# Crystals that contain sulfur and their calculated mean nearest-neighbour distance and band gap

Calculations with VASP at the PBEsol level yielded the mean nearest-neighbour distance and band gap reported below for 8 crystals that contain sulfur. Unlike the other columns, the mean atomic mass was obtained from the formula rather than from the calculations.

```json
[
  {"crystal": "Hg2SeS", "structure": "P-4m2", "mean nearest-neighbour distance (Å)": 2.58, "mean atomic mass (u)": 128.05, "band gap (eV)": 0.000},
  {"crystal": "Eu2TeS", "structure": "P4/mmm", "mean nearest-neighbour distance (Å)": 3.04, "mean atomic mass (u)": 115.90, "band gap (eV)": 0.000},
  {"crystal": "Bi2SbS3", "structure": "P-3m1", "mean nearest-neighbour distance (Å)": 2.89, "mean atomic mass (u)": 105.98, "band gap (eV)": 0.000},
  {"crystal": "Au2GeS3", "structure": "Fdd2", "mean nearest-neighbour distance (Å)": 2.31, "mean atomic mass (u)": 93.79, "band gap (eV)": 0.605},
  {"crystal": "TaS4", "structure": "P4/mcc", "mean nearest-neighbour distance (Å)": 2.25, "mean atomic mass (u)": 61.84, "band gap (eV)": 0.000},
  {"crystal": "Na2Zn2CS", "structure": "P4mm", "mean nearest-neighbour distance (Å)": 2.40, "mean atomic mass (u)": 36.80, "band gap (eV)": 0.883},
  {"crystal": "Mg3ZnS4", "structure": "R-3m", "mean nearest-neighbour distance (Å)": 2.56, "mean atomic mass (u)": 33.32, "band gap (eV)": 1.689},
  {"crystal": "NaCuH2S2", "structure": "C2", "mean nearest-neighbour distance (Å)": 1.73, "mean atomic mass (u)": 25.45, "band gap (eV)": 2.431}
]
```

Across the table, the band gap generally runs opposite to the mean atomic mass: where the mean atomic mass is higher, the band gap is usually smaller. Not all pairs follow the trend. For Au2GeS3, the mean atomic mass is higher than for TaS4 (93.79 u against 61.84 u), while the band gap of Au2GeS3 (0.605 eV) is larger than that of TaS4 (0.000 eV).